# Calculated values of basal-plane phonon-limited resistivity at 300 K, electron mean free path at 300 K and Poisson's ratio for crystals that contain niobium

The basal-plane phonon-limited resistivity at 300 K, electron mean free path at 300 K and Poisson's ratio of 9 crystals that contain niobium were computed at the PBEsol level with the unnamed plane-wave code. The table below gives the results.

<table>
<tr><th>crystal</th><th>structure</th><th>basal-plane phonon-limited resistivity at 300 K (μΩ cm)</th><th>electron mean free path at 300 K (nm)</th><th>Poisson's ratio</th></tr>
<tr><td>NbAlMo2</td><td>P4/mmm</td><td>80.1</td><td>2.39</td><td>0.330</td></tr>
<tr><td>Ta2NbC3</td><td>P-3m1</td><td>17.4</td><td>4.47</td><td>0.224</td></tr>
<tr><td>TiTa2NbC4</td><td>I-4m2</td><td>16.1</td><td>5.21</td><td>0.213</td></tr>
<tr><td>Nb4Al2CN</td><td>P-3m1</td><td>21.3</td><td>6.29</td><td>0.263</td></tr>
<tr><td>NbPtRh2</td><td>P4/mmm</td><td>15.5</td><td>8.60</td><td>0.272</td></tr>
<tr><td>TaNbMoP3</td><td>P3m1</td><td>23.8</td><td>8.77</td><td>0.243</td></tr>
<tr><td>NbCo2Rh</td><td>P4/mmm</td><td>11.1</td><td>10.08</td><td>0.264</td></tr>
<tr><td>NbAlC</td><td>R3m</td><td>14.6</td><td>11.97</td><td>0.213</td></tr>
<tr><td>MgNbPt2</td><td>P4/mmm</td><td>10.0</td><td>18.14</td><td>0.268</td></tr>
</table>

Averaged over the 4 crystals that contain carbon, the Poisson's ratio was 0.228, against 0.275 for the rest. The electron mean free path at 300 K and the Poisson's ratio showed no evident connection across these crystals.